For this sheet I ran PET-OMat-S calculations in UPET on 10 crystals of space group P-4m2. The table gives the resulting density and volume per atom. The column of mean atomic mass needs no calculation, since the formula determines it.

| crystal | density (g/cm³) | mean atomic mass (u) | volume per atom (Å³) |
|---|---|---|---|
| Hf3TiO8 | 8.96 | 59 | 10.989 |
| Hf3WO8 | 10.65 | 71 | 11.009 |
| MnFe3CoPt3 | 13.27 | 108 | 13.559 |
| MgSnN2 | 4.96 | 43 | 14.318 |
| GaIn5N6 | 6.58 | 61 | 15.316 |
| Ti2NiPtSi2 | 7.11 | 68 | 15.791 |
| Al2AsN | 3.71 | 36 | 15.996 |
| Si14GeSn | 2.84 | 37 | 21.380 |
| NaLi2AgSe2 | 3.89 | 50 | 21.558 |
| Na2ZnHgAs2 | 5.55 | 77 | 23.012 |

The volume per atom is largest for Na2ZnHgAs2, with 23.012 Å³, and smallest for Hf3TiO8, with 10.989 Å³. Crystals with a larger volume per atom mostly have a lower density. The tendency does not hold for Na2ZnHgAs2 and Al2AsN: although the volume per atom of Na2ZnHgAs2 (23.012 Å³) is larger than that of Al2AsN (15.996 Å³), the density of Na2ZnHgAs2 (5.55 g/cm³) is higher than that of Al2AsN (3.71 g/cm³). Density is mean atomic mass over volume per atom. The volume per atom is larger for Na2ZnHgAs2, but its mean atomic mass of 77 u exceeds the 36 u of Al2AsN by enough to make Na2ZnHgAs2 denser.